The bulk modulus, band gap and longitudinal speed of sound of crystals that contain nitrogen, calculated

Calculated values of bulk modulus, band gap and longitudinal speed of sound follow for 8 crystals that contain nitrogen. Method: rev-vdW-DF2. Program: Quantum ESPRESSO 7.5.

```
crystal            bulk modulus (GPa)  band gap (eV)  longitudinal speed of sound (km/s)
InBAsN (Amm2)                    68.4          0.746                                 4.6
AlBAsN (Amm2)                    88.7          1.434                                 6.4
AlBN2 (Pm)                      136.9          1.590                                 9.2
GaBAsN (Amm2)                    85.5          1.447                                 5.5
AlN (NiAs type)                 244.7          4.751                                11.1
BN (wurtzite)                   374.7          5.234                                16.0
AlN (zinc blende)               197.6          3.322                                10.6
BN (zinc blende)                375.3          4.536                                16.0
```

The tendency is for the longitudinal speed of sound to be higher in crystals whose bulk modulus is higher. In the series AlBAsN 6.4 km/s, GaBAsN 5.5 km/s, InBAsN 4.6 km/s, one element moves down a group and the longitudinal speed of sound falls at each step. The 3 crystals that contain arsenic have a mean longitudinal speed of sound of 5.5 km/s. The others average 12.6 km/s.